**Calculated shear modulus and elastic constant C44 for crystals of space group P3m1**

For 11 crystals of space group P3m1, the table gives shear modulus and elastic constant C44. Everything in it was computed with SevenNet-l3i5+D3(BJ) in SevenNet.

| crystal | shear modulus (GPa) | C44 (GPa) |
|---|---|---|
| AlIn2Sb3 | 13.18 | 11 |
| AlIn2N3 | 58.66 | 47 |
| LaAgTeO | 10.05 | 6 |
| Sr2I3Br | 5.48 | 5 |
| CuAgI2 | 6.77 | 5 |
| AlIn2As3 | 23.75 | 20 |
| Pb2I3Br | 5.36 | 5 |
| AlIn3N4 | 57.23 | 49 |
| LuYO3 | 42.95 | 83 |
| GaIn5Se5S | 12.13 | 7 |
| AlIn2P3 | 33.66 | 29 |

There is a general tendency for the shear modulus to be higher where the elastic constant C44 is higher, with some exceptions. LuYO3 and AlIn2N3 go against it. The elastic constant C44 of LuYO3 is higher than that of AlIn2N3 (83 GPa and 47 GPa), but the shear modulus of LuYO3 is lower: 42.95 GPa compared with 58.66 GPa. Split the table by whether the crystals contain iodine: the 3 that do average 5.87 GPa in shear modulus, the others 31.45 GPa.